The following table holds calculated density and shear modulus for 8 crystals that contain cobalt. The calculations used r2SCAN and were run in the unnamed code.

```
crystal     structure  density (g/cm³)  shear modulus (GPa)
Al2CoRu       Heusler             7.21                  128
MgTiCo6C2      P4/mmm             7.21                  108
CoGe2          I4/mmm             8.13                   36
ZnFe2Co4Si     P4/nmm             8.27                  108
AlGa3Co4        Im-3m             8.57                   98
ZnFeCo2       Heusler             8.72                   71
FeCo2Pb       Heusler            11.28                   58
NbCo6W          P-6m2            11.46                  145
```

For CoGe2 and ZnFe2Co4Si, the density is almost the same (8.13 g/cm³ and 8.27 g/cm³), while the shear modulus is 36 GPa for the first and 108 GPa for the second. The shear modulus does not follow the density in any recognisable way within this table.